This table contains substitution energy and maximum gap near the Fermi level of 10 aluminium-doped crystals, computed at the PBE level with Quantum ESPRESSO.

```
crystal	crystal structure	defect	substitution energy (eV)	max. gap near the Fermi level (eV)
Zn2CdO3	P3m1	Al-doped, cell of 24 atoms	-4.6	0.34
Zn2In2CdO6	R3m	Al-doped, cell of 44 atoms	-3.7	0.48
MgZn3O4	I-42m	Al-doped, cell of 32 atoms	-2.6	1.30
Si2SnO6	C2	Al-doped, cell of 36 atoms	-2.0	3.21
MgZnF4	Cmmm	Al-doped, −2% biaxial strain in the (001) plane, cell of 24 atoms	-1.4	4.43
Mg3ZnO4	Cmmm	Al-doped, cell of 32 atoms	-0.9	3.00
Ga6AsP5	R3	Al-doped, cell of 24 atoms	-0.4	1.22
Si7Sn	P-4m2	Al-doped, cell of 32 atoms	0.6	0.32
SiC	P6_3mc	Al-doped, cell of 48 atoms	1.6	1.86
MgTiB2O6	R-3	Al-doped, cell of 40 atoms	2.6	2.76
```

No consistent tendency links the maximum gap near the Fermi level to the substitution energy among the listed crystals. At the top of the range in substitution energy stands Al-doped MgTiB2O6 with 2.6 eV. At the bottom stands Al-doped Zn2CdO3 with -4.6 eV.

Neutral defects are assumed throughout, with energies for atoms exchanged with the pure elements.